# Table: electron affinity and surface energy for films with (110) faces

This table holds the electron affinity and surface energy for 6 films with (110) faces. None of it is measured: the numbers were computed with vdW-DF-C09, using SIESTA.

| crystal | crystal structure | film | electron affinity (eV) | surface energy (J/m²) |
|---|---|---|---|---|
| MgZnO2(110) | P4/mmm | 10.7 Å | 3.1 | 1.2 |
| GaAs(110) | zinc blende | 16.1 Å | 4.1 | 0.8 |
| InSb(110) | zinc blende | 9.2 Å | 3.8 | 0.5 |
| KH(110) | rock salt | 11.9 Å | 0.4 | 0.4 |
| GaAgSe2(110) | I-42d | 4.2 Å | 3.9 | 0.4 |
| CdTe(110) | zinc blende | 4.7 Å | 3.2 | 0.4 |

In this table, the surface energy and the electron affinity show no clear relation to each other.